Computed Fermi velocity and density of states near the Fermi level: crystals with the rock-salt structure

We calculated the Fermi velocity and density of states near the Fermi level for 16 crystals with the rock-salt structure and collected the results in the table below. The method was WC, and the program was Elk. As a first step, done beforehand, the crystal structures had been relaxed with PBEsol. Unlike the other columns, the mean atomic mass needed no calculation. We worked it out from the formula.

| crystal | mean Fermi velocity (×10⁵ m/s) | mean atomic mass (u) | DOS within 0.2 eV of the Fermi level (states/eV per atom) |
|---|---|---|---|
| CdTe | 5.83 | 120 | 0.4 |
| LaO | 7.10 | 77 | 0.5 |
| ZrN | 10.42 | 53 | 0.3 |
| FeO | 3.12 | 36 | 0.7 |
| PtTe | 11.34 | 161 | 0.5 |
| HfN | 11.04 | 96 | 0.3 |
| ScBi | 6.39 | 127 | 0.2 |
| LaTe | 6.37 | 133 | 0.7 |
| WP | 5.23 | 107 | 1.1 |
| TiN | 7.33 | 31 | 0.4 |
| PrO | 0.99 | 78 | 3.2 |
| VN | 4.49 | 32 | 0.8 |
| AlAs | 7.40 | 51 | 0.4 |
| AlSb | 8.82 | 74 | 0.5 |
| CrN | 2.50 | 33 | 1.2 |
| NbC | 8.16 | 52 | 0.4 |

The Fermi velocity and the density of states near the Fermi level tended to move in opposite directions. Crystals whose Fermi velocity was higher mostly had a density of states near the Fermi level that was lower. The trend did not hold for every pair. PtTe had the higher Fermi velocity (11.34 ×10⁵ m/s against 6.39 ×10⁵ m/s), yet its density of states near the Fermi level (0.5 states/eV per atom) was higher than that of ScBi (0.2 states/eV per atom). The mean Fermi velocity was 3.74 ×10⁵ m/s for the 3 crystals that contain oxygen and 7.33 ×10⁵ m/s for all the others.